Table of crystals of space group Cmcm that contain bismuth with band gaps

We calculate band gaps for 6 crystals of space group Cmcm that contain bismuth with r2SCAN, running GPAW 26.7.0, and list the results below. The mean atomic mass is not a calculated result. It follows directly from the formula.

```
crystal   band gap (eV)  mean atomic mass (u)
BiPO4              4.31                    51
Ca4BiAsO           1.38                    66
Ca4BiSbO           1.25                    72
SrBi               0.00                   148
CaBi2              0.00                   153
BaBi2              0.00                   185
```

For the 3 entries that contain oxygen, the mean band gap comes to 2.31 eV. The other entries give 0.00 eV. The table shows the mean atomic mass mostly running against the band gap: larger band gap, lower mean atomic mass.